# Point defects in crystals that contain sodium: distance to the site's neighbours, substitution energy, change in volume per atom and density of states near the Fermi level

The data set covers 8 point defects in crystals that contain sodium. For each of them it gives the distance to the site's neighbours, substitution energy, change in volume per atom and density of states near the Fermi level, calculated with PBEsol using the unnamed plane-wave code.

\begin{tabular}{lrrrrrr}
\hline
crystal & crystal structure & defect & mean distance to neighbours (Å) & substitution energy (eV) & change in volume (\%) & DOS within 0.4 eV of the Fermi level (states/eV per atom) \\
\hline
Th3Na & Cu3Au type & Y-doped, cell of 32 atoms & 3.50 & -1.4 & 0.23 & 1.473 \\
NaTiO2 & R3m & Zr-doped, cell of 28 atoms & 2.11 & 0.0 & 2.98 & 0.407 \\
Na3Sn & I4/mmm & Pb-doped, cell of 32 atoms & 3.41 & 0.1 & 0.49 & 0.375 \\
NaIn2TlC2 & P-6m2 & Zn-doped, cell of 24 atoms & 3.54 & 1.0 & -1.07 & 0.278 \\
NaAg2 & P6/mmm & Cu-doped, cell of 27 atoms & 2.93 & 0.5 & -1.28 & 0.268 \\
NaPt3B & P6/mmm & Ga-doped, cell of 30 atoms & 2.39 & 0.2 & 0.25 & 0.260 \\
NaSn2 & C2/m & Ge-doped, cell of 24 atoms & 2.76 & 0.2 & -1.71 & 0.188 \\
Ba2NaTa3O9 & P-3m1 & N-doped, cell of 30 atoms & 1.95 & 2.5 & 0.30 & 0.172 \\
\hline
\end{tabular}

At the top end of the substitution energy range stands N-doped Ba2NaTa3O9 with 2.5 eV. The bottom end is Y-doped Th3Na with -1.4 eV. On the whole, density of states near the Fermi level and substitution energy move in opposite directions: where the density of states near the Fermi level is higher, the substitution energy tends to be lower. Against this tendency, Zn-doped NaIn2TlC2 has a higher density of states near the Fermi level than Ge-doped NaSn2 (0.278 states/eV per atom against 0.188 states/eV per atom) but a higher substitution energy (1.0 eV against 0.2 eV). For the defects, which are all neutral, energies are given relative to the pure elements as the source and sink of atoms.